Computed mean nearest-neighbour distance and maximum zone-centre phonon frequency without LO shift for a set of crystals that contain nickel

The table below gives the mean nearest-neighbour distance and maximum zone-centre phonon frequency without LO shift of 9 crystals that contain nickel, as calculated with MACE-MPA-0 in MACE.

```
crystal	structure	mean nearest-neighbour distance (Å)	max. phonon at Γ, no LO shift (cm⁻¹)
CoNiSn4	P4/nmm	2.6866	195
NiPt7	P2/m	2.7311	203
Cr2NiTe4	C2/m	2.6954	206
Ni3Pd2Pt3	Pmmm	2.6547	225
Mn2Ni3Pt3	Pmmm	2.6231	236
NiPd3Pt2Ge3	Pm	2.4650	244
CoNi3Pt2	Cm	2.5665	254
NbAl2Ni	I-4m2	2.6730	354
FeNi3Si4	R3	2.3248	384
```

A tendency is apparent: the maximum zone-centre phonon frequency without LO shift is mostly lower in those crystals where the mean nearest-neighbour distance is larger. The tendency does not hold for NbAl2Ni and Mn2Ni3Pt3. With a mean nearest-neighbour distance of 2.6730 Å, NbAl2Ni lies above Mn2Ni3Pt3 at 2.6231 Å, yet the maximum zone-centre phonon frequency without LO shift of NbAl2Ni is higher, with 354 cm⁻¹ against 236 cm⁻¹. The values of maximum zone-centre phonon frequency without LO shift lie between 195 cm⁻¹, found for CoNiSn4, and 384 cm⁻¹, found for FeNi3Si4. A similar mean nearest-neighbour distance, 2.6866 Å for CoNiSn4 and 2.6730 Å for NbAl2Ni, is accompanied here by a distinct difference in maximum zone-centre phonon frequency without LO shift, 195 cm⁻¹ as compared with 354 cm⁻¹.